The volume per atom, net spin moment per atom and density shown here for 7 crystals that contain indium come from PBEsol calculations run in the unnamed code. The column for mean atomic mass is derived from the formula alone.

| crystal | structure | volume per atom (Å³) | net moment per atom (μB) | density (g/cm³) | mean atomic mass (u) |
|---|---|---|---|---|---|
| CrIn2TeO8 | Cmmm | 11.746 | 0.17 | 6.33 | 45 |
| InFe3Cu4 | Pmmm | 12.366 | 0.88 | 9.01 | 67 |
| InNi4 | P-6m2 | 12.607 | 0.37 | 9.21 | 70 |
| In2CoNi | P4/mmm | 14.772 | 0.18 | 9.76 | 87 |
| In2CoCu | P-6m2 | 16.304 | 0.21 | 8.97 | 88 |
| In2Co3Pd3Bi2 | Pmm2 | 17.690 | 0.26 | 10.74 | 114 |
| Mn5In6Co | Immm | 18.471 | 1.23 | 7.66 | 85 |

As a rule, a higher mean atomic mass goes with a larger volume per atom in this table, though not in every case. Against the tendency, In2CoCu has a higher mean atomic mass than Mn5In6Co (88 u against 85 u) and still a volume per atom that is smaller, 16.304 Å³ against 18.471 Å³.